# Computed minimum direct gaps for crystals that contain nitrogen

For 10 crystals that contain nitrogen, the table lists minimum direct gaps. These are calculated values, obtained with r2SCAN+D3(BJ) in VASP 6.6.1. The structures had already been relaxed with r2SCAN before any of these calculations. Unlike the other values, the mean atomic mass does not depend on the calculations, only on the formula.

```
crystal,structure,minimum direct gap (eV),mean atomic mass (u)
Hg2Ge2N3Cl3,R3,0.64,69
AlGaIn4N6,Cm,1.01,53
Cd2Ge2N3Cl3,R3,1.50,52
SrZn2N2,P-3m1,0.94,49
Al3As2N,Imm2,0.31,41
NaAsNCl,R3m,2.05,37
Ga3AlN4,Cm,2.87,37
AlN,zinc blende,4.90,20
Si3N4,Fd-3m,4.05,20
CN,Pnnm,4.95,13
```

The minimum direct gap is largest for CN, at 4.95 eV, and smallest for Al3As2N, at 0.31 eV. Broadly, the larger the minimum direct gap, the lower the mean atomic mass, though the rule is not strict. Take AlGaIn4N6 and Al3As2N, which do not fit: the minimum direct gap of AlGaIn4N6 is larger (1.01 eV, against 0.31 eV for Al3As2N), whilst its mean atomic mass is higher (53 u, against 41 u).